## Films with (11-20) faces compared by mean nearest-neighbour distance and surface energy

The table lists the mean nearest-neighbour distance and surface energy of 12 films with (11-20) faces, all calculated with PET-OMat-S in UPET.

```
crystal          crystal structure    film  mean nearest-neighbour distance (Å)  surface energy (J/m²)
HfTiVN3(11-20)                P3m1   6.1 Å                               2.0049                   2.32
FePd(11-20)                   R-3m   9.5 Å                               2.5758                   1.73
MgCd4Se5(11-20)                R3m   8.7 Å                               2.6078                   0.29
CuAgAuSn(11-20)               P3m1   8.4 Å                               2.6267                   0.68
TiMoN(11-20)                  P3m1   4.5 Å                               1.9899                   2.54
Pb5SeS4(11-20)                R-3m   6.3 Å                               2.7343                   0.52
Pb2SeS(11-20)                 R-3m   8.5 Å                               2.7961                   0.24
WN(11-20)                  WC type  10.0 Å                               2.1563                   1.75
TaW2C3(11-20)                P-6m2   8.8 Å                               2.1307                   3.30
MgPb(11-20)                   R-3m   8.9 Å                               3.1309                   0.40
Si2GeC(11-20)                  R3m   3.5 Å                               1.9404                   0.50
CuAg(11-20)                   P3m1   4.1 Å                               2.5543                   1.08
```

- Of all entries, TaW2C3(11-20) shows the highest surface energy (3.30 J/m²), while Pb2SeS(11-20) shows the lowest surface energy (0.24 J/m²).
- Where the surface energy is higher, the mean nearest-neighbour distance tends to be smaller.
- The tendency fails for FePd(11-20) against Si2GeC(11-20): the surface energy of FePd(11-20) is higher (1.73 J/m² versus 0.50 J/m²), and still its mean nearest-neighbour distance is larger (2.5758 Å versus 1.9404 Å).